Crystals of space group P3m1 that contain hydrogen, calculated effective electron mass, band gap, effective hole mass and lattice parameter a

The table lists effective electron mass, band gap, effective hole mass and lattice parameter a for 6 crystals of space group P3m1 that contain hydrogen, calculated with PBEsol in the unnamed code.

\begin{tabular}{lrrrr}
\hline
crystal & electron mass (mₑ) & band gap (eV) & hole mass (mₑ) & a (Å) \\
\hline
KLuCdH6 & 0.388 & 0.6 & 0.3 & 5.32 \\
KLuZnH6 & 0.388 & 0.9 & 0.4 & 4.99 \\
La2HSeSF & 0.399 & 1.7 & 1.3 & 4.11 \\
RbGaSbH & 0.058 & 0.7 & 0.1 & 4.37 \\
KLuMgH6 & 0.459 & 1.2 & 0.3 & 5.27 \\
KLaZnH6 & 0.522 & 1.3 & 0.5 & 5.17 \\
\hline
\end{tabular}

The effective hole mass is largest for La2HSeSF, at 1.3 mₑ, and smallest for RbGaSbH, at 0.1 mₑ. Crystals with a larger effective hole mass mostly have a larger band gap. Against this tendency, KLuCdH6 has a larger effective hole mass than RbGaSbH (0.3 mₑ against 0.1 mₑ) and still a smaller band gap (0.6 eV against 0.7 eV).